**Table of density of states near the Fermi level, surface energy, work function and maximum atomic spin moment for films with (0001) faces that contain nickel**

Here I have collected density of states near the Fermi level, surface energy, work function and maximum atomic spin moment for 10 films with (0001) faces that contain nickel. All values were calculated with PBEsol, using Quantum ESPRESSO.

\begin{tabular}{lrrrrrr}
\hline
crystal & crystal structure & film & DOS within 0.2 eV of the Fermi level (states/eV per atom) & surface energy (J/m²) & work function (eV) & max. spin moment of an atom (μB) \\
\hline
NiPt2(0001) & CdI2 type & 12.9 Å & 1.502 & 1.43 & 5.5 & 1.0 \\
Al2Ni9Ge(0001) & P-3m1 & 6.1 Å & 1.121 & 2.26 & 5.0 & 0.2 \\
MgNi4S6(0001) & R-3 & 5.3 Å & 0.881 & 1.04 & 4.8 & 0.5 \\
CoNi2(0001) & P-3m1 & 18.0 Å & 1.225 & 2.23 & 5.0 & 1.8 \\
CoNi3(0001) & P6\_3/mmc & 4.0 Å & 1.530 & 2.30 & 5.2 & 1.9 \\
Fe2Ni(0001) & CdI2 type & 7.2 Å & 1.192 & 2.58 & 4.0 & 2.9 \\
Fe3Ni2(0001) & R-3m & 8.1 Å & 1.285 & 2.60 & 3.9 & 3.0 \\
Co2Ni(0001) & CdI2 type & 18.0 Å & 1.076 & 2.71 & 5.3 & 1.8 \\
MnFe2Ni9(0001) & P-3m1 & 6.1 Å & 1.093 & 2.46 & 5.2 & 3.0 \\
Ni(0001) & hcp & 4.0 Å & 1.895 & 2.22 & 5.2 & 0.7 \\
\hline
\end{tabular}

The mean maximum atomic spin moment is 3.0 μB for the 3 crystals that contain iron and 1.1 μB for the rest. On the whole, the surface energy rises with the maximum atomic spin moment: where the maximum atomic spin moment is larger, the surface energy is mostly higher too. Compare NiPt2(0001) and Al2Ni9Ge(0001): maximum atomic spin moment 1.0 μB and 0.2 μB, surface energy 1.43 J/m² and 2.26 J/m². Here the crystal with the larger maximum atomic spin moment has the lower surface energy, against the trend.